Results for point defects in crystals that contain germanium: change in volume per atom, gap between filled and empty levels, distance to the site's neighbours and maximum atomic spin moment

The table lists the change in volume per atom, gap between filled and empty levels, distance to the site's neighbours and maximum atomic spin moment of 10 point defects in crystals that contain germanium. All values were calculated with r2SCAN+rVV10 in the unnamed code.

```
crystal     crystal structure                      defect  change in volume (%)  gap between filled and empty levels (eV)  mean distance to neighbours (Å)  max. spin moment of an atom (μB)
MgGeAs2                 I-42d  Co-doped, cell of 40 atoms                  -0.8                                      0.00                           2.3068                               2.0
GeBiSb3Se7               P3m1  Ti-doped, cell of 48 atoms                  -0.5                                      0.00                           2.6741                               0.9
SiGe              zinc blende  Na-doped, cell of 54 atoms                   0.8                                      0.00                           2.7595                               0.2
GeTe                      R3m                    12.5% Cr                  -3.4                                      0.00                           2.9089                               3.9
GeSb2Te4                  R3m   W-doped, cell of 28 atoms                  -1.4                                      0.17                           2.8157                               2.0
GeBi2Te4                 R-3m  Mo-doped, cell of 28 atoms                  -1.5                                      0.62                           2.8681                               2.4
In2SiGeO7                  Cm  Al-doped, cell of 44 atoms                   0.1                                      0.75                           1.7690                               0.4
Si2Ge3SnN8                 Pm   C-doped, cell of 28 atoms                   1.3                                      1.05                           1.8891                               0.4
Ga4GeO8                  C2/m   P-doped, cell of 39 atoms                   2.1                                      1.19                           2.2852                               0.4
BaGeB2O6                  R-3   P-doped, cell of 40 atoms                   3.7                                      1.88                           1.8842                               0.3
```

Most crystals with a larger maximum atomic spin moment have a smaller change in volume per atom. The rule is not strict. P-doped Ga4GeO8 and Na-doped SiGe go against this tendency. The maximum atomic spin moment of P-doped Ga4GeO8 is larger, 0.4 μB against 0.2 μB. Yet its change in volume per atom is larger, 2.1 % against 0.8 %. At the top of the range in maximum atomic spin moment stands GeTe with 12.5% Cr, with 3.9 μB. At the bottom stands Na-doped SiGe, with 0.2 μB.